Calculations with r2SCAN in VASP 6.6.1 gave the refractive index at 589 nm, refractive index at 193 nm and density of the 6 crystals that contain selenium shown below.

| crystal | structure | refractive index at 589 nm | refractive index at 193 nm | density (g/cm³) |
|---|---|---|---|---|
| Mg3ZnSe2S2 | Cmm2 | 2.3 | 2.55 | 3.2 |
| HgSnSe | Cmme | 4.6 | 0.93 | 7.9 |
| CaWSe4 | I4_1/a | 3.3 | 1.42 | 5.3 |
| Ag2HgSnSe2S2 | Cm | 2.8 | 2.12 | 6.0 |
| InAgSe2 | I-42d | 3.1 | 2.12 | 5.6 |
| Mg4SeO3 | Pm-3m | 2.0 | 2.81 | 3.7 |

HgSnSe shows the highest density of the set, 7.9 g/cm³, and Mg3ZnSe2S2 the lowest, 3.2 g/cm³. Crystals with a higher refractive index at 193 nm tend to have a lower density. Ag2HgSnSe2S2 and CaWSe4 depart from this. Ag2HgSnSe2S2 has the higher refractive index at 193 nm (2.12 against 1.42), yet its density is higher (6.0 g/cm³ against 5.3 g/cm³).